## Point defects in crystals that contain zinc, computed maximum atomic spin moment and gap between filled and empty levels

Below are maximum atomic spin moment and gap between filled and empty levels of 11 point defects in crystals that contain zinc. The values come from mBJ calculations run in VASP. These calculations start from structures relaxed with PBEsol.

| crystal | crystal structure | defect | max. spin moment of an atom (μB) | gap between filled and empty levels (eV) |
|---|---|---|---|---|
| CdZnS2 | P3m1 | 25% Sb | 0.28 | 0.428 |
| ZnS | zinc blende | H interstitial, cell of 33 atoms | 0.31 | 1.490 |
| Zn4SeS3 | Pmm2 | As-doped, cell of 32 atoms | 0.32 | 0.595 |
| ZnCd5Se6 | R3 | Bi-doped, cell of 24 atoms | 0.38 | 0.273 |
| MgZnCd2O4 | Pm | 6.25% As | 0.40 | 1.161 |
| MgZnO2 | P-4m2 | Zn vacancy, cell of 31 atoms | 0.40 | 0.000 |
| ZnO | Imm2 | 25% N, −4.5% biaxial strain in the (110) plane | 0.49 | 0.464 |
| Mg3Zn2O5 | C2/m | Zn vacancy, cell of 29 atoms | 0.49 | 0.298 |
| TiZnO3 | R3c | 12.5% Al | 0.50 | 0.000 |
| Mg3ZnO4 | R-3m | N-doped, cell of 32 atoms | 0.53 | 0.000 |
| MgZnSi2O6 | R3 | 25% V | 0.88 | 2.238 |

- Sorting by gap between filled and empty levels gives no recognisable pattern in maximum atomic spin moment.
- The largest maximum atomic spin moment in the table belongs to MgZnSi2O6 with 25% V (0.88 μB), the smallest to CdZnS2 with 25% Sb (0.28 μB).
- The 3 crystals that contain sulfur have a mean maximum atomic spin moment of 0.30 μB. The others average 0.51 μB.